**Comparing formation energy and volume per atom across crystals that contain tantalum**

For 14 crystals that contain tantalum, the formation energy and volume per atom were calculated with PBEsol. The calculations were done in VASP 6.6.1. The table shows the results.

| crystal | structure | formation energy (eV/atom) | volume per atom (Å³) |
|---|---|---|---|
| Ta4Nb2C3N3 | P-62m | −0.8388 | 10.96 |
| TaNbO4 | I4_1md | −2.6736 | 11.67 |
| TaGe2 | P6_222 | −0.3136 | 15.83 |
| TaCo2 | P6_3/mmc | −0.2563 | 12.18 |
| TaAgO3 | R3c | −2.0486 | 11.96 |
| TaNb2V3N6 | Pm | −1.3348 | 9.58 |
| TiTaNbN3 | Imm2 | −1.4450 | 10.12 |
| TaNbIr6 | P-6m2 | −0.6615 | 14.64 |
| Ta2CoCu | Amm2 | 0.0109 | 14.28 |
| TiTaNb2Re4 | P2_1/m | −0.2220 | 15.58 |
| Ta3VSe16I2 | F222 | −0.5418 | 25.54 |
| TiTa2VC2 | P3m1 | −0.5730 | 12.67 |
| ZrHfTa2O8 | Pm | −3.0514 | 10.90 |
| HfTaNbN3 | P2_1/m | −1.4665 | 10.82 |

Ta2CoCu has a formation energy of 0.0109 eV/atom. This is the highest formation energy in the table. ZrHfTa2O8 has the lowest formation energy, at −3.0514 eV/atom. When the formation energy is higher, the volume per atom is usually larger too. One exception can be seen when TaNb2V3N6 is compared with TaNbO4. TaNb2V3N6 has the higher formation energy, −1.3348 eV/atom against −2.6736 eV/atom. But its volume per atom is smaller, 9.58 Å³ against 11.67 Å³. The mean formation energy differs between two groups. It is −2.5912 eV/atom for the 3 crystals that contain oxygen. It is −0.6948 eV/atom for the others.